**The electron affinity and band gap of films with (001) faces**

For 10 films with (001) faces, the electron affinity and band gap were computed with PBE in VASP 6.6.1, and the results appear in the table. All crystal structures had been relaxed beforehand using PBEsol.

| crystal | crystal structure | film | electron affinity (eV) | band gap (eV) |
|---|---|---|---|---|
| FeF2(001) | rutile | 5.6 Å | 4.4 | 0.17 |
| Ba5P4(001) | Pnma | 8.4 Å | 1.3 | 0.80 |
| Si3Ge2(001) | C2/m | 16.0 Å, H-capped | 3.8 | 0.81 |
| RbAuTe(001) | Pmma | 14.4 Å | 2.5 | 1.00 |
| Na3SbSe4(001) | I-43m | 18.5 Å | 4.5 | 1.10 |
| Ge2SnO6(001) | C2/c | 10.6 Å | 6.0 | 1.23 |
| Bi2O3(001) | Pccn | 5.6 Å | 4.9 | 1.58 |
| Ge(001) | P4_32_12 | 5.3 Å, H-capped | 3.3 | 1.86 |
| AlH3(001) | Pnnm | 8.6 Å | 3.5 | 2.23 |
| ZrO2(001) | P2_1/c | 10.4 Å | 3.4 | 3.59 |

The band gaps did not follow the electron affinities in any evident way. Among these crystals, Ge2SnO6(001) had the largest electron affinity, at 6.0 eV, and Ba5P4(001) the smallest, at 1.3 eV. For the 3 crystals that contain oxygen, the average electron affinity was 4.8 eV. The remaining crystals averaged 3.3 eV.